We start from a table of 15 crystals of the Cu3Au type. The columns give the lattice parameters a, which were obtained from PBE calculations run in VASP 6.6.1. The mean atomic mass listed here follows from the formula and does not depend on the calculations.

```
crystal  mean atomic mass (u)  a (Å)
TiBr3                      72  4.567
OsC3                       57  3.256
Ti3Br                      56  4.085
PtC3                       58  3.389
PtH3                       50  2.962
RbIr3                     166  4.161
ScIn3                      97  4.539
Sb3S                       99  4.615
Mg3B                       21  4.044
WF3                        60  3.402
Y3W                       113  4.686
Rh3Te                     109  3.970
RbCu3                      69  4.354
TiTa3                     148  4.188
AlC3                       16  3.216
```

The lattice parameter a ranges from 2.962 Å for PtH3 up to 4.686 Å for Y3W. As a rule, lattice parameter a and mean atomic mass move together in this table. A larger lattice parameter a tends to come with a higher mean atomic mass, though not in every case. A departure from this is found for TiBr3 and RbIr3. Although the lattice parameter a of TiBr3 is larger (4.567 Å versus 4.161 Å), its mean atomic mass is lower (72 u versus 166 u). Among the crystals, 3 contain carbon. Their lattice parameter a averages 3.287 Å, and that of the other crystals averages 4.131 Å.